# Crystals that contain cobalt: formation energy, density and mean nearest-neighbour distance

Here we collect the formation energy, density and mean nearest-neighbour distance of 8 crystals that contain cobalt. The values come from calculations with PET-OMat-S, run in UPET. The mean atomic mass comes from the chemical formula, not from the calculations.

| crystal | structure | formation energy (eV/atom) | mean atomic mass (u) | density (g/cm³) | mean nearest-neighbour distance (Å) |
|---|---|---|---|---|---|
| In3Co2Ni | P-3m1 | 0.067 | 87 | 9.351 | 2.707 |
| Co2Ag3PdSn2 | Pm | 0.081 | 98 | 9.708 | 2.682 |
| MnCo2Ni4Pd | Pmm2 | 0.000 | 64 | 9.185 | 2.507 |
| Fe2CoNi | I4/mmm | -0.010 | 57 | 8.406 | 2.485 |
| Co2PtGe6 | Immm | -0.196 | 83 | 8.515 | 2.474 |
| HfCoNi2Si4 | Pm | -0.429 | 58 | 7.330 | 2.334 |
| CoNiSi | half-Heusler | -0.054 | 49 | 6.288 | 2.321 |
| FeCoB | Amm2 | -0.285 | 42 | 7.838 | 2.107 |

In3Co2Ni has the largest mean nearest-neighbour distance in the table, 2.707 Å. FeCoB has the smallest, 2.107 Å. The mean nearest-neighbour distance tends to follow the density. When the density is higher, the mean nearest-neighbour distance is mostly larger. Co2Ag3PdSn2 and In3Co2Ni go against this trend. Co2Ag3PdSn2 has the higher density of the two, 9.708 g/cm³ against 9.351 g/cm³. Yet its mean nearest-neighbour distance is smaller: 2.682 Å against 2.707 Å.